The table below lists the calculated volume per atom, elastic constant C44 and bulk modulus of 11 crystals of four elements. All values were obtained with PET-OMat-S in UPET.

| crystal | structure | volume per atom (Å³) | C44 (GPa) | bulk modulus (GPa) |
|---|---|---|---|---|
| HfTaCrN3 | P3m1 | 10.316 | 159.95 | 263.5 |
| Ni3Ir3Si2Ge | P-6 | 12.757 | 99.98 | 220.1 |
| Hf2NiPtGe2 | P-4m2 | 18.188 | 77.81 | 142.7 |
| Hf2SiGeS2 | P-4m2 | 17.085 | 77.74 | 128.5 |
| MnFe2Ni12Pt | R-3m | 11.389 | 77.22 | 182.7 |
| SrCoAgAs2 | P4/nmm | 19.386 | 43.50 | 78.7 |
| TiCoPd3Si10 | R3m | 15.578 | 40.01 | 124.3 |
| AlGa2BAs4 | R3m | 21.224 | 38.68 | 69.3 |
| NbSi3Ge3C | R3m | 18.669 | 22.59 | 79.5 |
| VCrCd2Pt2 | R3m | 19.091 | 16.10 | 103.8 |
| CdNi2Cu2Ge | P-6m2 | 13.414 | 10.74 | 131.9 |

There is a broad tendency for the elastic constant C44 to be higher in crystals whose bulk modulus is higher. The trend does not hold for CdNi2Cu2Ge and SrCoAgAs2. Although the bulk modulus of CdNi2Cu2Ge, 131.9 GPa, is higher than that of SrCoAgAs2, 78.7 GPa, its elastic constant C44 is lower, at 10.74 GPa against 43.50 GPa.

Calculations of this kind do not show whether all of these crystals can be made, and some of them exist only on paper.